We calculated the entropy at 298 K, Grüneisen parameter and formation energy of 6 crystals that contain iridium at the PBEsol level with Quantum ESPRESSO. The values are listed in the table below.

| crystal | structure | entropy at 298 K (J/(K·mol of atoms)) | Grüneisen parameter at 300 K | formation energy (eV/atom) |
|---|---|---|---|---|
| Al4Rh3Ir | Im-3m | 26 | 1.974 | -1.05 |
| PtIrSi | half-Heusler | 29 | 1.939 | -0.69 |
| TiIrSb | half-Heusler | 31 | 1.653 | -0.79 |
| ScIr | CsCl type | 32 | 1.697 | -1.02 |
| Nb6IrSn | Pm-3 | 35 | 1.793 | -0.29 |
| CuIr | WC type | 36 | 2.293 | 0.14 |

- Across the table, the formation energy is highest for CuIr (0.14 eV/atom) and lowest for Al4Rh3Ir (-1.05 eV/atom).
- There is a broad tendency for the entropy at 298 K to increase with the formation energy: entries with a higher formation energy mostly show a higher entropy at 298 K.
- A comparison of PtIrSi and ScIr runs against this tendency. PtIrSi has the higher formation energy of the two (-0.69 eV/atom against -1.02 eV/atom), while its entropy at 298 K (29 J/(K·mol of atoms)) is lower than that of ScIr (32 J/(K·mol of atoms)).